The table lists formation energy and density for 11 crystals of three elements, calculated with vdW-DF in SIESTA 5.4.2. The mean atomic mass is derived from the formula alone.

```
crystal            formation energy (eV/atom)  density (g/cm³)  mean atomic mass (u)
Mg8Si3Ge (Pm-3m)                       -0.226             2.18                    29
Al2AsP (Pmc2_1)                        -0.698             2.88                    40
SiGeO4 (C2)                            -2.249             2.96                    27
Si2SnO6 (C2)                           -2.221             3.52                    30
NbSi2C3 (P3m1)                         -0.046             4.20                    31
NbAl3Ni2 (P4/mmm)                      -0.524             5.69                    49
LaGaO3 (I4/mcm)                        -2.822             6.74                    51
TiTaO4 (Pmn2_1)                        -3.095             6.89                    49
YTaO4 (P-4m2)                          -3.288             7.65                    56
IrWO5 (Amm2)                           -1.541             7.89                    65
TaVW2 (Pmmm)                           -0.062            15.18                   150
```

The density is highest for TaVW2, at 15.18 g/cm³, and lowest for Mg8Si3Ge, at 2.18 g/cm³. By and large, the crystals with the higher density are also those with the higher mean atomic mass. Si2SnO6 and Al2AsP break the pattern. The density of Si2SnO6 is higher (3.52 g/cm³ against 2.88 g/cm³), but its mean atomic mass is lower (30 u against 40 u). Al2AsP is less dense than Si2SnO6 despite heavier atoms, because its atoms take up more room: 23.01 Å³ per atom against 14.21 Å³. Density is the mean atomic mass divided by the volume per atom, so the extra room outweighs the extra mass. Mean density: 9.91 g/cm³ for the 3 crystals that contain tantalum, 4.51 g/cm³ for the rest.